Overview of electron–phonon coupling constant, shear modulus, electron mean free path at 300 K and phonon-limited resistivity at 300 K for crystals of space group P6_3mc

This page gives calculated electron–phonon coupling constant, shear modulus, electron mean free path at 300 K and phonon-limited resistivity at 300 K for 11 crystals of space group P6_3mc. The calculations were done in the unnamed code at the PBEsol level.

```
crystal  electron–phonon coupling λ  shear modulus (GPa)  electron mean free path at 300 K (nm)  resistivity from phonons at 300 K (μΩ cm)
ZrTaAlC                         0.2                117.8                                   12.0                                      16.90
TaNiGe                          0.3                 93.3                                    5.3                                      43.84
TiAlMoC                         0.3                129.1                                    6.9                                      24.04
NbNiGe                          0.3                 90.1                                    4.1                                      56.44
TiAlWC                          0.3                134.3                                    7.5                                      21.95
TaAlMoC                         0.4                131.5                                    7.7                                      18.14
NbAlWC                          0.4                131.6                                    7.9                                      16.78
TiMoSiC                         0.4                121.8                                    6.0                                      28.58
ZrAlWC                          0.4                116.5                                    5.6                                      33.71
TaSiC2                          0.5                 96.7                                    4.8                                      30.75
TiRuWC                          0.7                 91.6                                    2.8                                      36.82
```

There is a rough trend that the phonon-limited resistivity at 300 K is lower where the shear modulus is higher. TiAlMoC and ZrTaAlC do not follow this. The shear modulus of TiAlMoC is higher (129.1 GPa versus 117.8 GPa), but its phonon-limited resistivity at 300 K of 24.04 μΩ cm is higher than the 16.90 μΩ cm of ZrTaAlC.